### Calculated volume per atom, density and band gap of crystals of space group R3

Below are 8 crystals of space group R3 with their volume per atom, density and band gap. All values come from PBE calculations run in the unnamed plane-wave code.

```
crystal	volume per atom (Å³)	density (g/cm³)	band gap (eV)
Ni4SiGe3	12.84	7.77	0.0
Pd4SiGe3	15.79	8.83	0.0
Pt4SiGe3	16.33	13.05	0.0
LiNbAgSbO6	11.70	6.04	1.6
Li7BiO6	10.15	4.13	2.0
LiNb2HO6	9.98	4.82	3.1
Lu3ScAl2Ga2O12	10.95	7.24	4.1
Sc3GaO6	11.43	4.37	4.3
```

The band gap and the volume per atom tend to move in opposite directions: where the band gap is larger, the volume per atom is usually smaller. Sc3GaO6 goes against this tendency. Its band gap is larger than that of Li7BiO6 (4.3 eV against 2.0 eV), yet its volume per atom is larger (11.43 Å³ against 10.15 Å³).

With PBE, calculated band gaps usually come out smaller than in measurements.